Results for crystals of space group Pm-3m: volume per atom, density of states near the Fermi level and density

The values in the table come from PBEsol+D3(BJ) calculations in GPAW and give the volume per atom, density of states near the Fermi level and density of 6 crystals of space group Pm-3m.

| crystal | volume per atom (Å³) | DOS within 0.2 eV of the Fermi level (states/eV per atom) | density (g/cm³) |
|---|---|---|---|
| Ga4C | 15.553 | 0.44 | 6.21 |
| Bi | 32.051 | 0.51 | 10.83 |
| LaB6 | 9.870 | 0.12 | 4.90 |
| Ca3AuN | 20.843 | 0.50 | 5.28 |
| Cu3IO | 13.956 | 0.29 | 7.94 |
| Ag3IO | 18.111 | 0.26 | 8.55 |

- The volume per atom and the density of states near the Fermi level largely go together: a larger volume per atom usually comes with a higher density of states near the Fermi level.
- The tendency does not hold for Ag3IO and Ga4C. With 18.111 Å³ against 15.553 Å³, Ag3IO has the larger volume per atom, yet its density of states near the Fermi level is lower: 0.26 states/eV per atom against 0.44 states/eV per atom.
- The volume per atom ranges from 9.870 Å³ for LaB6 to 32.051 Å³ for Bi.